For 17 point defects in crystals that contain germanium, change in volume per atom and distance to the site's neighbours were computed at the PBEsol level using VASP 6.6.1 and are summarized in the table.

| crystal | crystal structure | defect | change in volume (%) | mean distance to neighbours (Å) |
|---|---|---|---|---|
| GeSb2Te4 | R-3m | 6.25% I, +1.5% biaxial strain in the (0001) plane | 0.94 | 3.248 |
| Sc2AgGeN4 | P-6m2 | Mo-doped, cell of 32 atoms | 0.46 | 1.998 |
| Si3Ge2SnN8 | Pm | In-doped, cell of 28 atoms | 2.85 | 2.043 |
| Ge4SnTe5 | Cm | P-doped, cell of 30 atoms | -2.80 | 2.705 |
| Si13Ge | Cm | In-doped, cell of 28 atoms | 1.90 | 2.552 |
| Ge2SnTe2Se | P3m1 | 12.5% B | -0.55 | 2.980 |
| Ge3Sn | R3m | 16.7% P | -1.46 | 2.445 |
| Si5Ge2C3 | Cm | 16.7% B | 1.94 | 1.994 |
| Si3GeC2 | I-4m2 | 10% N | -1.45 | 1.886 |
| SiGe7 | R3m | 14.3% As | 2.30 | 2.451 |
| Mo2Si3Ge | Amm2 | 16.7% In | 5.49 | 2.739 |
| Si5GeN8 | Pm | Bi-doped, cell of 28 atoms | 5.13 | 2.119 |
| SiGe2Sn | Pmm2 | 8.33% As | 0.87 | 2.521 |
| SiGeO4 | P2_1/c | 16.7% In | 5.06 | 2.066 |
| Pt2SiGe | Pmn2_1 | 25% Ga | -0.64 | 2.667 |
| SiGe5Sn2 | P3m1 | 5% P | -0.41 | 2.537 |
| Si5Ge2Sn5 | Pmm2 | As-doped, cell of 24 atoms | 1.00 | 2.590 |

No correlation between distance to the site's neighbours and change in volume per atom can be identified from these values. Despite similar distance to the site's neighbours (2.705 Å for P-doped Ge4SnTe5, 2.739 Å for Mo2Si3Ge with 16.7% In), the change in volume per atom differs markedly: -2.80 % against 5.49 %.